The table below covers 10 crystals that contain germanium and gives the electronic permittivity, static permittivity and density of each. PBEsol calculations in the unnamed plane-wave code supply every value.

| crystal | electronic relative permittivity | static relative permittivity | density (g/cm³) |
|---|---|---|---|
| GeO2 (rutile) | 4.5 | 14 | 6.144 |
| GeC (P6_3mc) | 8.1 | 11 | 5.916 |
| SiGeO4 (I4_1md) | 3.9 | 13 | 5.283 |
| HfSi3Ge2N8 (Cc) | 5.0 | 10 | 5.090 |
| Si6GeSn5N16 (P1) | 5.3 | 12 | 4.824 |
| Si3GeSn2N8 (Cc) | 5.1 | 11 | 4.724 |
| Si3Ge2SnN8 (Cc) | 4.9 | 10 | 4.525 |
| Si3Ge3N8 (Cc) | 4.7 | 9 | 4.281 |
| ZrSi3Ge2N8 (Cc) | 5.2 | 10 | 4.219 |
| Li2GeF6 (P321) | 2.1 | 7 | 3.514 |

A higher density generally goes with a higher static permittivity in this table. HfSi3Ge2N8 and Si3GeSn2N8 run against this tendency: HfSi3Ge2N8 has the higher density (5.090 g/cm³ against 4.724 g/cm³), yet its static permittivity is lower (10 against 11). Li2GeF6 shows the lowest density (3.514 g/cm³), while GeO2 shows the highest (6.144 g/cm³).